The following table gives 13 crystals that contain rhodium together with their maximum instantaneous d-shell moment, Sommerfeld coefficient, maximum lasting d-shell moment and quasiparticle mass enhancement, as obtained from PBEsol+DMFT calculations run in w2dynamics 1.1.5 on the bands of Quantum ESPRESSO 7.5. Before these calculations, the structures had been relaxed with another method, PBEsol. The calculations assume a paramagnet at 600 K.

| crystal | structure | max. instantaneous moment of a d shell (μB) | Sommerfeld coefficient γ (mJ/(K²·mol of atoms)) | max. lasting moment of a d shell (μB) | mass enhancement |
|---|---|---|---|---|---|
| CrRh3 | Cu3Au type | 2.6 | 7.459 | 1.6 | 2.42 |
| FeRh2Se4 | P-1 | 2.0 | 5.109 | 1.3 | 2.60 |
| FeRh2Te4 | P-1 | 2.0 | 4.662 | 1.2 | 2.34 |
| Co2NiRh | Pmm2 | 1.7 | 14.506 | 0.9 | 2.19 |
| CoRh | Amm2 | 1.7 | 9.955 | 0.8 | 1.90 |
| FeRh2S4 | C2/m | 1.8 | 3.055 | 0.8 | 1.96 |
| Co3Rh | Cu3Au type | 1.6 | 11.735 | 0.7 | 2.06 |
| V4Fe7RhSi4 | P-43m | 1.8 | 6.469 | 0.7 | 1.83 |
| CaRh2O6 | P-31m | 1.5 | 3.726 | 0.4 | 1.30 |
| LaRh2Ge2 | I4/mmm | 1.2 | 1.549 | 0.1 | 1.06 |
| In2Rh | I4/mcm | 1.1 | 1.093 | 0.0 | 1.05 |
| Li2GaRh | F-43m | 1.1 | 0.789 | 0.0 | 1.05 |
| Zr3Al3PdRh2 | P-62m | 1.2 | 1.301 | 0.0 | 1.02 |

The Sommerfeld coefficient ranges from 0.789 mJ/(K²·mol of atoms) for Li2GaRh up to 14.506 mJ/(K²·mol of atoms) for Co2NiRh. A larger quasiparticle mass enhancement and a larger Sommerfeld coefficient tend to go together in these crystals, even if not every crystal fits the pattern. One exception is worth pointing out: FeRh2Se4 has a larger quasiparticle mass enhancement than Co3Rh (2.60 against 2.06), but its Sommerfeld coefficient is smaller, 5.109 mJ/(K²·mol of atoms) compared with 11.735 mJ/(K²·mol of atoms). Comparing FeRh2Te4 with CoRh gives another counterexample. The quasiparticle mass enhancement of FeRh2Te4, at 2.34, is larger than the 1.90 of CoRh, whereas its Sommerfeld coefficient, at 4.662 mJ/(K²·mol of atoms), is smaller than the 9.955 mJ/(K²·mol of atoms) found for CoRh.